**Computed values: elastic constant C44 and shear modulus of crystals of four elements**

VASP was used with PBE to calculate the elastic constant C44 and shear modulus of 12 crystals of four elements. The table gives the results.

```
crystal     structure  C44 (GPa)  shear modulus (GPa)
BaZnNF         P4/nmm       13.6                   24
K2Na2PBr         P4mm        6.1                    7
NbMoCN           P3m1      248.0                  197
Li2TaNbO6         R-3      110.9                   99
YSc2InN4        I-4m2      131.1                  118
NaCaLaI6         P312        9.4                    7
SrLi4S2Br2     P4/mmm        8.7                   14
ZnHgSeS           R3m       18.2                   20
RbAlGeO4         P6_3       25.0                   31
LaAl2BiO6      P4/mmm      141.6                  121
CeCuSnH         P-3m1       60.4                   46
KLaHf2O6       P4/mmm       76.0                   93
```

The elastic constant C44 tends to follow the shear modulus. It is mostly higher where the shear modulus is higher. BaZnNF is an exception. Its shear modulus is higher than that of ZnHgSeS, 24 GPa against 20 GPa. Yet its elastic constant C44 is lower, 13.6 GPa against 18.2 GPa. For NbMoCN, the elastic constant C44 is 248.0 GPa. No other crystal here reaches that. At the other end stands K2Na2PBr, with 6.1 GPa. Split the table in two. The 3 crystals that contain nitrogen average 130.9 GPa in elastic constant C44. The others average 50.7 GPa.